The table holds calculated shear modulus and refractive index of 7 crystals that contain magnesium. Method: LDA. Program: Quantum ESPRESSO.

```json
[
  {"crystal": "MgBe2As2", "structure": "P-3m1", "shear modulus (GPa)": 50.2, "long-wavelength refractive index": 3.279},
  {"crystal": "MgBe2P2", "structure": "P-3m1", "shear modulus (GPa)": 63.0, "long-wavelength refractive index": 3.128},
  {"crystal": "MgGeN2", "structure": "I-42d", "shear modulus (GPa)": 82.7, "long-wavelength refractive index": 2.239},
  {"crystal": "MgSe", "structure": "zinc blende", "shear modulus (GPa)": 15.6, "long-wavelength refractive index": 2.195},
  {"crystal": "MgBe2N2", "structure": "P-3m1", "shear modulus (GPa)": 185.1, "long-wavelength refractive index": 2.145},
  {"crystal": "Mg3ZnO4", "structure": "P4/mmm", "shear modulus (GPa)": 118.9, "long-wavelength refractive index": 1.909},
  {"crystal": "MgO", "structure": "rock salt", "shear modulus (GPa)": 136.6, "long-wavelength refractive index": 1.786}
]
```

MgBe2N2 has the highest shear modulus in the table, 185.1 GPa. The lowest shear modulus belongs to MgSe, with 15.6 GPa. Where the refractive index is higher, the shear modulus is mostly lower. MgBe2P2 and MgSe break the trend. The refractive index is higher for MgBe2P2 (3.128) than for MgSe (2.195). The shear modulus is higher for MgBe2P2 (63.0 GPa) than for MgSe (15.6 GPa).